Films that contain silicon: mean nearest-neighbour distance and surface energy

LAMMPS 22 Jul 2025 calculations with rigid-ion Morse give the mean nearest-neighbour distance and surface energy of the 7 films that contain silicon listed here.

\begin{tabular}{lrrrr}
\hline
crystal & crystal structure & film & mean nearest-neighbour distance (Å) & surface energy (J/m²) \\
\hline
CaLi2SiO4(100) & I-42m & 7.5 Å & 1.7819 & 1.3 \\
MgSiO3(001) & C2/c & 9.8 Å & 1.6593 & 1.5 \\
Zn2SiO4(010) & Pbam & 9.4 Å & 1.8348 & 1.6 \\
SiGeO4(010) & Cmmm & 6.2 Å & 1.7436 & 1.7 \\
SiO2(110) & rutile & 12.0 Å & 1.7101 & 1.8 \\
SnSiO4(010) & P2\_12\_12 & 4.9 Å & 1.6744 & 1.9 \\
TiSiO4(010) & Pmn2\_1 & 9.0 Å & 1.7836 & 1.9 \\
\hline
\end{tabular}

Extremes of mean nearest-neighbour distance: Zn2SiO4(010) at 1.8348 Å and MgSiO3(001) at 1.6593 Å. Across the table, the surface energy gives little indication of the mean nearest-neighbour distance.